# Calculated effective hole mass, band gap, mean nearest-neighbour distance and effective electron mass for crystals of space group P3m1

All values of effective hole mass, band gap, mean nearest-neighbour distance and effective electron mass in this table come from rev-vdW-DF2 calculations performed with VASP 6.6.1 on 7 crystals of space group P3m1.

| crystal | hole mass (mₑ) | band gap (eV) | mean nearest-neighbour distance (Å) | electron mass (mₑ) |
|---|---|---|---|---|
| HfTiS4 | 0.294 | 0.332 | 2.486 | 0.96 |
| Zr3Hf2Se3S7 | 0.309 | 0.371 | 2.582 | 0.62 |
| Sn4SeS7 | 0.533 | 0.481 | 2.610 | 0.35 |
| Ga5In3Se6S2 | 0.202 | 0.562 | 2.518 | 0.10 |
| Al4TeSe2S | 0.318 | 0.679 | 2.487 | 0.47 |
| HfSnS4 | 0.860 | 1.047 | 2.567 | 0.56 |
| ScGa2BN4 | 0.712 | 1.920 | 1.810 | 0.58 |

The smallest band gap is found for HfTiS4 (0.332 eV), the largest band gap for ScGa2BN4 (1.920 eV). In most cases, a larger effective hole mass goes together with a larger band gap.

An exception is Zr3Hf2Se3S7: its effective hole mass (0.309 mₑ) is larger than that of Ga5In3Se6S2 (0.202 mₑ), yet its band gap, 0.371 eV, is smaller than that of Ga5In3Se6S2 (0.562 eV). Splitting the table into the 4 crystals that contain selenium and the rest gives mean values of band gap of 0.523 eV and 1.100 eV, respectively.